The distance to the site's neighbours and change in volume per atom shown below for 11 point defects in crystals that contain selenium were calculated with SevenNet-l3i5, with every run done in SevenNet 0.13.0.

```
crystal     crystal structure                      defect  mean distance to neighbours (Å)  change in volume (%)
Mg6Se5S                  C2/m  Sb-doped, cell of 48 atoms                           2.8786                 1.770
Cu2ZnSnSe4                I-4  Sb-doped, cell of 32 atoms                           2.8022                 4.218
Mg4P2Se                P4/mmm  Sb-doped, cell of 28 atoms                           2.7922                 2.026
Mg2CdSeS2              Cmc2_1  Sb-doped, cell of 36 atoms                           2.7278                 2.019
Li2Se            antifluorite  As-doped, cell of 48 atoms                           2.5945                 0.609
CdSe                 wurtzite                    5.56% Nb                           2.5309                 0.024
AlCo4CuSe8              F-43m                    12.5% As                           2.3878                 0.101
KFeSe2                   C2/c  Ni-doped, cell of 32 atoms                           2.3754                -1.852
Na6ZnSe4               P6_3mc   P-doped, cell of 44 atoms                           2.3512                 0.104
Zr2SeO3                  Pmm2   V-doped, cell of 24 atoms                           2.0741                -1.896
MgZnSe2                    Cm                     6.25% N                           2.0211                -3.402
```

The largest change in volume per atom in the table, 4.218 %, is found for Sb-doped Cu2ZnSnSe4. At the other end, MgZnSe2 with 6.25% N has the smallest change in volume per atom, -3.402 %. Where the change in volume per atom is larger, the distance to the site's neighbours is usually larger too. Sb-doped Mg4P2Se goes against the trend when set beside Sb-doped Mg6Se5S. Its change in volume per atom is larger, 2.026 % against 1.770 %, while its distance to the site's neighbours is smaller, 2.7922 Å against 2.8786 Å.